**Crystals with the half-Heusler structure: minimum optical phonon frequency, band gap and volume per atom**

Here we compare 10 crystals with the half-Heusler structure. For each one the table gives the minimum optical phonon frequency, band gap and volume per atom. The values come from AM05 calculations in SIESTA.

```
crystal  min. optical phonon at Γ (cm⁻¹)  band gap (eV)  volume per atom (Å³)
HfPtGe                            170.53           1.18                 19.02
LuNiSb                            165.78           0.28                 19.53
ZrPtGe                            182.95           1.24                 19.28
ScNiSb                            214.94           0.34                 18.18
LiZnSb                            151.70           0.78                 21.33
LiZnP                             245.39           1.26                 15.45
LiZnAs                            199.78           0.68                 17.38
TaNiSi                            242.48           0.00                 14.67
MgCuSb                            170.65           0.00                 19.93
TiPtGe                            193.38           0.87                 17.36
```

Crystals with a higher minimum optical phonon frequency mostly have a smaller volume per atom. TiPtGe has a minimum optical phonon frequency of 193.38 cm⁻¹ and a volume per atom of 17.36 Å³. ScNiSb has a higher minimum optical phonon frequency, 214.94 cm⁻¹. Its volume per atom, 18.18 Å³, is nonetheless larger. This pair goes against the trend.

Go down the group in the series TiPtGe 17.36 Å³, ZrPtGe 19.28 Å³, HfPtGe 19.02 Å³. The volume per atom goes up and down. The volume per atom ranges from 14.67 Å³ for TaNiSi to 21.33 Å³ for LiZnSb. Group the crystals. Those that contain antimony (4 of them) average 19.74 Å³ in volume per atom. The remaining ones average 17.19 Å³.